This table holds calculated volume per atom and shear modulus for 9 crystals that contain selenium. The method is MACE-MPA-0+D3(BJ), and the program is MACE.

```
crystal               volume per atom (Å³)  shear modulus (GPa)
WMoTeSe3 (C2/m)                      21.60                 35.0
HfPtSe2S2 (Pm)                       21.62                 17.9
CaSn3SeS3 (P4/mmm)                   24.64                 21.0
Ga9In3Te2SeS9 (P31m)                 24.90                 19.6
Al3GaIn4Se4S4 (Pm)                   25.72                 18.2
Ga2TeSe (P3m1)                       26.86                 18.6
Bi3Sb3Te5Se4 (Cm)                    30.63                 16.8
BiSbTe2Se (C2/m)                     31.12                 17.9
In2TeSe (P3m1)                       32.50                 11.2
```

Shear modulus ranges from 11.2 GPa for In2TeSe to 35.0 GPa for WMoTeSe3. A higher shear modulus tends to go with a smaller volume per atom. Compare Ga2TeSe with HfPtSe2S2. With 18.6 GPa, Ga2TeSe has the higher shear modulus (against 17.9 GPa), yet its volume per atom of 26.86 Å³ is larger than the 21.62 Å³ of HfPtSe2S2. Shear modulus barely separates Al3GaIn4Se4S4 from BiSbTe2Se (18.2 GPa, 17.9 GPa). Volume per atom does: 25.72 Å³ against 31.12 Å³.